# Electron affinity and band gap for films that contain oxygen

We calculated the electron affinity and band gap for 9 films that contain oxygen with HSE06@PBE in GPAW, and the results are listed below. Keep in mind that the structures were first relaxed with PBE, and only then were the values calculated with another method.

```
crystal           crystal structure    film  electron affinity (eV)  band gap (eV)
SiO2(001)                  P4_12_12  12.4 Å                   3.933           5.56
NaYO2(11-20)                   R-3m   6.8 Å                   1.442           4.04
SnCO4(100)                      I-4   7.3 Å                   5.218           4.18
MgZn5O6(10-10)                 P31m   9.9 Å                   4.513           3.21
MgO(110)                  rock salt   9.0 Å                   2.408           3.62
Cs2O(11-20)                    R-3m   6.4 Å                   1.453           1.85
MgSiO3(100)                    C2/m   5.2 Å                   3.181           4.57
Mg2ZnCdO4(11-20)               P3m1   6.7 Å                   3.958           3.01
LaAl2BiO6(100)                I-42m  10.7 Å                   3.168           3.83
```

Of all the crystals in the table, SiO2(001) has the largest band gap, 5.56 eV, and Cs2O(11-20) has the smallest, 1.85 eV. If you compare the electron affinity with the band gap, no clear pattern shows up in this table. SiO2(001) and Mg2ZnCdO4(11-20) are close in electron affinity, 3.933 eV against 3.958 eV, yet they differ clearly in band gap, 5.56 eV against 3.01 eV.